The table below lists the density of states near the Fermi level and density of 15 crystals of three elements, as calculated with PBE+D3(BJ) in VASP 6.6.1. The mean atomic mass given in the table is not a result of the calculations but follows directly from the formula.

```json
[
  {"crystal": "In2Bi2Te3 (R-3m)", "mean atomic mass (u)": 147, "DOS within 0.2 eV of the Fermi level (states/eV per atom)": 0.384, "density (g/cm³)": 7.8},
  {"crystal": "InTlTe3 (R3m)", "mean atomic mass (u)": 140, "DOS within 0.2 eV of the Fermi level (states/eV per atom)": 0.523, "density (g/cm³)": 7.6},
  {"crystal": "HfMoSe4 (P2/m)", "mean atomic mass (u)": 98, "DOS within 0.2 eV of the Fermi level (states/eV per atom)": 0.591, "density (g/cm³)": 7.7},
  {"crystal": "NbSbBr (R3m)", "mean atomic mass (u)": 98, "DOS within 0.2 eV of the Fermi level (states/eV per atom)": 0.621, "density (g/cm³)": 6.8},
  {"crystal": "Hf2TeS3 (P3m1)", "mean atomic mass (u)": 97, "DOS within 0.2 eV of the Fermi level (states/eV per atom)": 0.208, "density (g/cm³)": 6.9},
  {"crystal": "Mo2PTe2 (R-3m)", "mean atomic mass (u)": 96, "DOS within 0.2 eV of the Fermi level (states/eV per atom)": 0.957, "density (g/cm³)": 7.6},
  {"crystal": "AlTlAs2 (P4/mmm)", "mean atomic mass (u)": 95, "DOS within 0.2 eV of the Fermi level (states/eV per atom)": 0.391, "density (g/cm³)": 7.4},
  {"crystal": "As3Se2S (P-3m1)", "mean atomic mass (u)": 69, "DOS within 0.2 eV of the Fermi level (states/eV per atom)": 0.552, "density (g/cm³)": 5.7},
  {"crystal": "TaMoS4 (R3m)", "mean atomic mass (u)": 68, "DOS within 0.2 eV of the Fermi level (states/eV per atom)": 0.380, "density (g/cm³)": 6.3},
  {"crystal": "HfMoS4 (C2/m)", "mean atomic mass (u)": 67, "DOS within 0.2 eV of the Fermi level (states/eV per atom)": 0.566, "density (g/cm³)": 5.9},
  {"crystal": "LiTi3Se6 (P-3m1)", "mean atomic mass (u)": 62, "DOS within 0.2 eV of the Fermi level (states/eV per atom)": 0.420, "density (g/cm³)": 5.4},
  {"crystal": "TiTaS4 (P-6m2)", "mean atomic mass (u)": 60, "DOS within 0.2 eV of the Fermi level (states/eV per atom)": 0.503, "density (g/cm³)": 5.3},
  {"crystal": "TiSeS (P6_3mc)", "mean atomic mass (u)": 53, "DOS within 0.2 eV of the Fermi level (states/eV per atom)": 0.272, "density (g/cm³)": 4.5},
  {"crystal": "FeNiO4 (R-3m)", "mean atomic mass (u)": 30, "DOS within 0.2 eV of the Fermi level (states/eV per atom)": 0.475, "density (g/cm³)": 4.8},
  {"crystal": "AlP3N4 (P-6m2)", "mean atomic mass (u)": 22, "DOS within 0.2 eV of the Fermi level (states/eV per atom)": 0.259, "density (g/cm³)": 3.2}
]
```

In general, the mean atomic mass increases with the density, although the correspondence is not strict. One departure concerns Mo2PTe2 and NbSbBr. With a density of 7.6 g/cm³, Mo2PTe2 exceeds NbSbBr (6.8 g/cm³), while its mean atomic mass, at 96 u, is lower than that of NbSbBr, at 98 u. It may appear surprising that NbSbBr is less dense than Mo2PTe2 while having heavier atoms. The explanation lies in the volume per atom, which is 23.8 Å³ for NbSbBr and 20.9 Å³ for Mo2PTe2. As density is mass over volume per atom, this difference fully accounts for the result. The 4 crystals that contain tellurium have a mean density of 7.5 g/cm³, compared with 5.7 g/cm³ for the remainder. The density is highest for In2Bi2Te3, at 7.8 g/cm³, and lowest for AlP3N4, at 3.2 g/cm³.